The table lists the defect formation energy, maximum shift of a host atom and outward shift of the neighbours of 16 point defects in crystals that contain aluminium, which we calculate with PBEsol in GPAW 26.7.0.

```
crystal    crystal structure                                                                                      defect  defect formation energy (eV)  max. shift of a host atom (Å)  mean outward shift of neighbours (Å)
MgAlB4                  Immm                                                                Al vacancy, cell of 23 atoms                          2.27                           0.04                                  0.01
LaAlSi                I4_1md                                                         Si-on-Al antisite, cell of 30 atoms                          0.11                           0.07                                 -0.03
Al3Ag                   Cmmm                                                         Al-on-Ag antisite, cell of 32 atoms                          0.16                           0.07                                  0.00
Al3As2P                 P3m1                                                          As-on-P antisite, cell of 24 atoms                          0.26                           0.07                                  0.06
Ga3AlAs4                Pmm2                                 Al-on-As antisite (next to 2 Al and 2 Ga), cell of 32 atoms                          3.12                           0.11                                  0.05
Al5As4P                  R3m                                           As-on-Al antisite (site 2 of 5), cell of 40 atoms                          2.23                           0.13                                  0.11
GaAlAs2                   Cm  As-on-Al antisite (site 1 of 2), −0.8% biaxial strain in the (100) plane, cell of 32 atoms                          2.13                           0.13                                  0.11
BaAl4                 I4/mmm                                                  Al vacancy (4-fold site), cell of 24 atoms                          0.96                           0.13                                 -0.08
AlGa4As5                  Cm                                           As-on-Ga antisite (site 4 of 4), cell of 30 atoms                          2.02                           0.16                                  0.12
AlCuO2              P6_3/mmc                                                                 O vacancy, cell of 31 atoms                          5.66                           0.36                                 -0.10
AlAs                    Pa-3                                                                Al vacancy, cell of 31 atoms                          2.70                           0.39                                 -0.06
AlInP2                 P-4m2                                                                 P vacancy, cell of 31 atoms                          3.31                           0.48                                 -0.20
Al2SbP                 P-4m2                                                                Al vacancy, cell of 31 atoms                          2.72                           0.53                                 -0.26
Al5GaAs6                P3m1                                                  As vacancy (site 6 of 6), cell of 35 atoms                          3.69                           0.57                                 -0.33
AlGaInAs3               Imm2                                        As vacancy (next to 2 Al and 2 In), cell of 29 atoms                          2.89                           0.57                                 -0.28
VAlSe4                   I-4                                                                Se vacancy, cell of 29 atoms                          2.44                           0.69                                 -0.31
```

The outward shift of the neighbours tends to fall as the maximum shift of a host atom rises: where the maximum shift of a host atom is larger, the outward shift of the neighbours is mostly smaller. The As-on-Ga antisite in AlGa4As5 and the Si-on-Al antisite in LaAlSi go against this tendency. The maximum shift of a host atom of the As-on-Ga antisite in AlGa4As5 is larger (0.16 Å against 0.07 Å), yet its outward shift of the neighbours is larger (0.12 Å against -0.03 Å). The Se vacancy in VAlSe4 has the largest maximum shift of a host atom in the table, 0.69 Å, and the Al vacancy in MgAlB4 has the smallest maximum shift of a host atom, 0.04 Å.

Defect energies refer to neutral defects, with atoms exchanged with the pure elements.